In this round I calculated bulk modulus and elastic constant C44 for 12 crystals that contain indium using the unnamed code with PBEsol, and I list the values here.

```
crystal            bulk modulus (GPa)  C44 (GPa)
Ga2In5N7 (R3m)                  144.8         50
NaIn2 (P6_3/mmc)                 28.1          8
In2CuRh (P4/mmm)                131.7         61
InI (NiAs type)                  16.7         14
AlInP2 (R3m)                     75.8         33
In2Au2Sn (P-3m1)                 70.1         11
Al2Ga3InN6 (P31m)               182.8         87
TiIn3O6 (R3)                    152.4         52
In2O3 (R-3c)                    166.2         60
ScInO3 (R-3c)                   155.5         64
Al3GaInSb5 (R3m)                 50.7         24
SrMg2InSn (I4mm)                 40.9         31
```

I find the highest elastic constant C44 for Al2Ga3InN6, at 87 GPa, and the lowest elastic constant C44 for NaIn2, at 8 GPa. As far as I can see, the bulk modulus tends to follow the elastic constant C44: where the elastic constant C44 is higher, the bulk modulus is usually higher too. I note an exception in In2CuRh compared with TiIn3O6: its elastic constant C44 is higher (61 GPa versus 52 GPa), while its bulk modulus is lower (131.7 GPa versus 152.4 GPa). Averaged over the 3 crystals that contain oxygen, the elastic constant C44 is 59 GPa. For the rest it is 35 GPa.